For 8 crystals of space group Fmm2 we have calculated the density and volume per atom with PBEsol, using the unnamed plane-wave code, and the results are collected in the following table. Only the mean atomic mass stands apart from the calculated values, because it is determined by the formula.

```
crystal       density (g/cm³)  mean atomic mass (u)  volume per atom (Å³)
Sr3La3Ga2O10            6.301                 54.39                14.335
TiVMn2B2                6.571                 38.38                 9.700
Li2La2GaIn11            7.099                101.53                23.747
AlCu2Sn3                7.497                 85.03                18.834
W2MoSi4Ge2              9.606                 80.14                13.853
Fe4Co6NiPt             10.307                 69.23                11.154
InAu12Sb3              15.870                177.73                18.597
Li2Cd2Pd3Pt9           16.181                144.60                14.840
```

In the table, Li2Cd2Pd3Pt9 has the highest density and Sr3La3Ga2O10 the lowest, with values of 16.181 g/cm³ and 6.301 g/cm³ respectively. The table suggests that the mean atomic mass generally follows the density: crystals whose density is higher mostly have a mean atomic mass that is higher too.

Fe4Co6NiPt is one case that doesn't fit. Its density of 10.307 g/cm³ is higher than the 7.099 g/cm³ of Li2La2GaIn11. Its mean atomic mass of 69.23 u is lower than the 101.53 u of Li2La2GaIn11. The atoms of Li2La2GaIn11 occupy more room than those of Fe4Co6NiPt, at 23.747 Å³ per atom against 11.154 Å³. Because density equals mean atomic mass divided by volume per atom, this is why Li2La2GaIn11 is less dense even though its atoms are heavier.